Here we have calculated the effective hole mass, formation energy and minimum direct gap for 8 crystals of four elements, using PBE as the method and VASP as the program, and collected the results in a table. One column needs no calculation at all: the mean atomic mass comes straight from the formula of each crystal.

| crystal | hole mass (mₑ) | formation energy (eV/atom) | mean atomic mass (u) | minimum direct gap (eV) |
|---|---|---|---|---|
| ZnCdPb6Se8 (P2/m) | 0.2 | -0.5165 | 128.3 | 0.48 |
| AlGa5As5P (Pm) | 0.1 | -0.3822 | 65.1 | 0.55 |
| AlGa4InP6 (P3m1) | 0.3 | -0.3980 | 50.5 | 0.94 |
| Ti2SnPb3O9 (P-3m1) | 0.6 | -1.9895 | 65.3 | 2.56 |
| Y2Si3As4O3 (P-42_1m) | 0.6 | -1.3611 | 50.8 | 1.35 |
| LuAl2BiO6 (R32) | 1.2 | -2.6692 | 53.4 | 2.65 |
| SiGeSn2O8 (Imm2) | 1.4 | -1.7894 | 38.8 | 1.38 |
| Y2Sc3GaN6 (R3) | 0.5 | -1.4236 | 38.9 | 2.02 |

Reading down the column, we find that the formation energy is highest for AlGa5As5P, at -0.3822 eV/atom, and lowest for LuAl2BiO6, at -2.6692 eV/atom. As a rule of thumb for this table, a higher formation energy mostly comes with a smaller minimum direct gap, even if not every pair of crystals follows it. An exception can be found in AlGa5As5P and ZnCdPb6Se8. With -0.3822 eV/atom, AlGa5As5P has a higher formation energy than ZnCdPb6Se8 with -0.5165 eV/atom, yet its minimum direct gap (0.55 eV) is larger than the minimum direct gap of ZnCdPb6Se8 (0.48 eV). Among the crystals listed, 4 contain oxygen. Their formation energy averages -1.9523 eV/atom, compared with -0.6801 eV/atom for the others.